For 7 crystals of space group P4/mmm I calculated the densities of states near the Fermi level with r2SCAN, using GPAW 26.7.0, and collected the results below. The geometries used here were relaxed with PBEsol first. Mean atomic mass is listed for reference. It follows from the formula.

| crystal | mean atomic mass (u) | DOS within 0.2 eV of the Fermi level (states/eV per atom) |
|---|---|---|
| TaCo6W | 89.8 | 0.79 |
| In2SbP | 95.6 | 0.55 |
| Sc2ZnSn | 68.5 | 0.51 |
| Al2CoCu | 44.1 | 0.51 |
| La2GePbO6 | 65.4 | 0.50 |
| HfTiCN | 63.1 | 0.29 |
| Al2Cu | 39.2 | 0.26 |

The density of states near the Fermi level runs from 0.26 states/eV per atom for Al2Cu up to 0.79 states/eV per atom for TaCo6W. As a rule, though with exceptions, the density of states near the Fermi level is higher where the mean atomic mass is higher. La2GePbO6 and Al2CoCu go against this. La2GePbO6 has the higher mean atomic mass of the two (65.4 u against 44.1 u), yet its density of states near the Fermi level is lower: 0.50 states/eV per atom against 0.51 states/eV per atom.